# Table of gap between filled and empty levels, maximum shift of a host atom and outward shift of the neighbours for point defects in crystals that contain selenium

Listed below are 9 point defects in crystals that contain selenium. For each, the gap between filled and empty levels, maximum shift of a host atom and outward shift of the neighbours were obtained by calculation with PBEsol in VASP.

\begin{tabular}{lrrrrr}
\hline
crystal & crystal structure & defect & gap between filled and empty levels (eV) & max. shift of a host atom (Å) & mean outward shift of neighbours (Å) \\
\hline
Zn3SeS2 & P3m1 & Se vacancy (site 2 of 2), cell of 35 atoms & 1.39 & 0.58 & -0.452 \\
MgSe & wurtzite & Se vacancy, cell of 35 atoms & 1.81 & 0.34 & -0.285 \\
Zn3Cd3Se2S4 & P3m1 & Cd vacancy (site 3 of 3), cell of 35 atoms & 0.00 & 0.30 & -0.246 \\
InCuSe2 & I-42d & In vacancy, cell of 31 atoms & 0.00 & 0.22 & -0.202 \\
Ag4TeSe & Pc & Ag vacancy (site 1 of 4), cell of 23 atoms & 0.00 & 0.34 & -0.092 \\
LaCuSeO & P4/nmm & Cu-on-Se antisite, cell of 32 atoms & 0.00 & 0.08 & -0.070 \\
BiSbTe2Se & – & Se-on-Te antisite (site 1 of 4), sheet, cell of 20 atoms & 0.69 & 0.05 & -0.032 \\
Pb6SeS5 & P-3m1 & Se-on-S antisite (site 2 of 3), cell of 36 atoms & 0.16 & 0.06 & 0.060 \\
Cd2TeSe & R3m & Te-on-Cd antisite (next to 3 Se and 1 Te), cell of 28 atoms & 0.48 & 0.23 & 0.136 \\
\hline
\end{tabular}

Crystals with a larger maximum shift of a host atom tend to have a smaller outward shift of the neighbours. A counterexample is provided by the Te-on-Cd antisite in Cd2TeSe and the Cu-on-Se antisite in LaCuSeO. The maximum shift of a host atom is 0.23 Å for the Te-on-Cd antisite in Cd2TeSe and 0.08 Å for the Cu-on-Se antisite in LaCuSeO, so that of the Te-on-Cd antisite in Cd2TeSe is larger. The outward shift of the neighbours is 0.136 Å for the Te-on-Cd antisite in Cd2TeSe and -0.070 Å for the Cu-on-Se antisite in LaCuSeO, so that of the Te-on-Cd antisite in Cd2TeSe is larger. The largest maximum shift of a host atom in the table belongs to the Se vacancy in Zn3SeS2, with 0.58 Å, and the smallest to the Se-on-Te antisite in BiSbTe2Se, with 0.05 Å.